Listed here are 18 crystals of three elements together with their volume per atom and density. The calculations used LDA as implemented in CP2K 2026.2. The column of mean atomic mass is taken from the formulas alone.

| crystal | structure | mean atomic mass (u) | volume per atom (Å³) | density (g/cm³) |
|---|---|---|---|---|
| Ge3SnO8 | Immm | 38.7 | 9.7 | 6.60 |
| GeSnC4 | P3m1 | 39.9 | 10.5 | 6.28 |
| CoNi3Si8 | Pmmm | 38.3 | 12.5 | 5.11 |
| CdHgS2 | P3m1 | 94.3 | 24.6 | 6.36 |
| MoTeSe | P3m1 | 100.8 | 22.1 | 7.57 |
| B4PN3 | R-3m | 14.5 | 10.8 | 2.23 |
| Hg3PbTe4 | P-43m | 164.9 | 36.5 | 7.50 |
| Zn2CdO3 | Imm2 | 48.5 | 12.8 | 6.32 |
| MgZn2O3 | P3m1 | 33.8 | 11.6 | 4.85 |
| Pb4SeS3 | R-3m | 125.5 | 25.1 | 8.30 |
| HgZnTe2 | P6_3mc | 130.3 | 30.5 | 7.09 |
| Mg3Zn2O5 | I4/mmm | 28.4 | 9.4 | 5.04 |
| AlGaO3 | R3 | 28.9 | 9.3 | 5.16 |
| Cs2ClF | P4/mmm | 80.1 | 33.2 | 4.00 |
| KSnBi | P6_3mc | 122.3 | 35.8 | 5.68 |
| ZnSe2C2 | Pc | 49.5 | 14.8 | 5.55 |
| GaAlN2 | Cmmm | 31.2 | 11.2 | 4.64 |
| Si7Ge3C2 | Cm | 36.5 | 17.0 | 3.58 |

The highest density in the table belongs to Pb4SeS3, at 8.30 g/cm³, and the lowest to B4PN3, at 2.23 g/cm³. On the whole, mean atomic mass follows density: where the density is higher, the mean atomic mass tends to be higher. AlGaO3 and Cs2ClF go against this: AlGaO3 has the higher density of the two (5.16 g/cm³ against 4.00 g/cm³), yet its mean atomic mass is lower, 28.9 u against 80.1 u. Cs2ClF is the less dense of the two even with heavier atoms. The reason is the room they take, 33.2 Å³ per atom compared with 9.3 Å³ for AlGaO3, because density is mass per atom over volume per atom. Another case runs against the tendency. The density of Ge3SnO8 (6.60 g/cm³) is higher than that of KSnBi (5.68 g/cm³), whereas the mean atomic mass of Ge3SnO8 (38.7 u) is lower than the mean atomic mass of KSnBi (122.3 u). Volume per atom explains the result. For KSnBi it is 35.8 Å³, for Ge3SnO8 only 9.7 Å³, and the difference is large enough that KSnBi is less dense despite its heavier atoms. The mean density is 7.39 g/cm³ among the 3 crystals that contain tellurium and 5.31 g/cm³ among the others. The density barely separates MoTeSe (7.57 g/cm³) from Hg3PbTe4 (7.50 g/cm³), whereas the mean atomic mass does: 100.8 u against 164.9 u. Densities from LDA are usually slightly too high, because the volumes it gives are slightly smaller than measured.